For 10 gallium-doped crystals that contain lead we now have change in volume per atom and distance to the site's neighbours, calculated at the PBE level in VASP 6.6.1. They are all in the table.

```
crystal      crystal structure                      defect  change in volume (%)  mean distance to neighbours (Å)
Nb3Pb                    Pm-3n  Ga-doped, cell of 32 atoms                -1.140                             2.88
Ni3SnPbS2                 R-3m  Ga-doped, cell of 28 atoms                -2.686                             2.61
PdPb2                   I4/mcm  Ga-doped, cell of 24 atoms                -1.543                             3.40
PbTiO3                    P4mm  Ga-doped, cell of 30 atoms                 0.217                             2.05
SnPb3Se4                  R-3m  Ga-doped, cell of 32 atoms                -1.681                             3.04
Mg3PbTe2Se2                R3m  Ga-doped, cell of 32 atoms                 0.134                             2.91
CdPb3S4                   R-3m  Ga-doped, cell of 32 atoms                -0.453                             2.78
SrTi2PbO6                 I4mm  Ga-doped, cell of 40 atoms                 5.888                             2.57
Si2PbN4                  I-42d  Ga-doped, cell of 28 atoms                -3.033                             1.95
Pb5Te4Se                  Fmmm  Ga-doped, cell of 30 atoms                -0.960                             3.19
```

Of all crystals in the table, Ga-doped PdPb2 has the largest distance to the site's neighbours (3.40 Å) and Ga-doped Si2PbN4 the smallest distance to the site's neighbours (1.95 Å). Distance to the site's neighbours and change in volume per atom look unrelated in this set, at least as far as we can tell from the table.